### Table of calculated maximum atomic spin moment and distance to the site's neighbours for point defects in crystals that contain silicon

Listed below are 14 point defects in crystals that contain silicon together with their maximum atomic spin moment and distance to the site's neighbours. Each value is the result of an HSE06 calculation performed in the unnamed code.

```
crystal   crystal structure                      defect  max. spin moment of an atom (μB)  mean distance to neighbours (Å)
Mg2SiO4               P-3m1                    12.5% In                              0.84                            2.048
SiC                  P6_3mc   W-doped, cell of 32 atoms                              0.94                            2.022
CdSiSnO5               C2/c  Ga-doped, cell of 32 atoms                              0.42                            1.829
MgSiN2               Pna2_1  Se-doped, cell of 32 atoms                              0.10                            2.308
Y2Si2O7              P2_1/m  Ga-doped, cell of 44 atoms                              0.45                            1.809
Si2N2O               Cmc2_1  Cd-doped, cell of 40 atoms                              0.59                            2.120
In2Si2O7               C2/m  Pb-doped, cell of 33 atoms                              0.23                            2.346
ZrSiO4               I4_1/a  As-doped, cell of 24 atoms                              0.34                            2.244
SiO2                  I-42d                      25% Li                              0.62                            1.907
Si                     Cmcm  Co-doped, cell of 60 atoms                              1.76                            2.335
Si3N4                P6_3/m  Pd-doped, cell of 42 atoms                              0.71                            1.972
SiS2                      –             4.17% Ga, sheet                              0.16                            2.414
FeCo2Si             Heusler  Pb-doped, cell of 32 atoms                              3.33                            2.567
SrSiO3                 C2/c  Sb-doped, cell of 30 atoms                              0.28                            1.953
```

No clear relation between the distance to the site's neighbours and the maximum atomic spin moment can be seen in this table. The maximum atomic spin moment ranges from 0.10 μB for Se-doped MgSiN2 to 3.33 μB for Pb-doped FeCo2Si.